The table below lists effective electron mass, effective hole mass and volume per atom for 11 crystals that contain aluminium, calculated with r2SCAN in the unnamed plane-wave code.

| crystal | electron mass (mₑ) | hole mass (mₑ) | volume per atom (Å³) |
|---|---|---|---|
| AlGaIn4N6 (P3m1) | 0.08 | 0.2 | 14.00 |
| Al3Ga2As5 (R3m) | 0.10 | 0.2 | 22.84 |
| Al2GaInSb4 (P-4m2) | 0.13 | 0.1 | 30.65 |
| YScAl2In4N8 (Fmm2) | 0.15 | 0.5 | 11.75 |
| ScAl2In3N6 (P31m) | 0.21 | 0.6 | 13.53 |
| Al3In2BN6 (P3m1) | 0.26 | 0.7 | 11.35 |
| AlP (wurtzite) | 0.32 | 0.5 | 20.56 |
| Sc4Al3InN8 (P2/m) | 0.32 | 0.4 | 10.49 |
| Al7Sb2As4P (R3m) | 0.35 | 0.3 | 24.31 |
| LuScAl2O6 (I-42m) | 1.19 | 1.2 | 9.56 |
| ScAlO3 (C2/c) | 2.60 | 0.9 | 9.42 |

Volume per atom and effective hole mass run against each other here: a larger volume per atom mostly comes with a smaller effective hole mass. ScAl2In3N6 and Sc4Al3InN8 do not fit the tendency. The volume per atom of ScAl2In3N6 is larger (13.53 Å³ against 10.49 Å³), while its effective hole mass is larger (0.6 mₑ against 0.4 mₑ). The 5 crystals that contain scandium have a mean volume per atom of 10.95 Å³, the rest a mean of 20.62 Å³.